Calculated ionisation energy, electron affinity and minimum direct gap for 8 sheets that contain bismuth (LDA, PySCF 2.15.1). Before these runs the structures were relaxed with a different method, PBE+D3(BJ).

<table>
<tr><th>crystal</th><th>form</th><th>ionisation energy (eV)</th><th>electron affinity (eV)</th><th>minimum direct gap (eV)</th></tr>
<tr><td>BiSb3Te6</td><td>single layer</td><td>5.28</td><td>4.5</td><td>0.907</td></tr>
<tr><td>Bi2Te3</td><td>turned 180°, Te over Te</td><td>5.29</td><td>4.6</td><td>0.905</td></tr>
<tr><td>Bi2Te2Se</td><td>single layer</td><td>5.54</td><td>4.7</td><td>1.218</td></tr>
<tr><td>BiSbTe2Se</td><td>parallel, Te over Sb</td><td>5.19</td><td>4.7</td><td>0.593</td></tr>
<tr><td>BiSbTe3</td><td>3 layers</td><td>5.03</td><td>4.7</td><td>0.342</td></tr>
<tr><td>Bi3SbTe6</td><td>3 layers</td><td>5.09</td><td>4.7</td><td>0.376</td></tr>
<tr><td>Bi2Sb2Te5Se</td><td>3 layers</td><td>5.10</td><td>4.8</td><td>0.312</td></tr>
<tr><td>BiSb3Te2Se4</td><td>single layer</td><td>5.66</td><td>4.9</td><td>1.090</td></tr>
</table>

There is a general tendency here for a larger minimum direct gap to go with a higher ionisation energy. Against the trend, BiSb3Te6 has an ionisation energy of 5.28 eV, lower than the 5.29 eV of Bi2Te3, even though its minimum direct gap of 0.907 eV is larger than the 0.905 eV of Bi2Te3.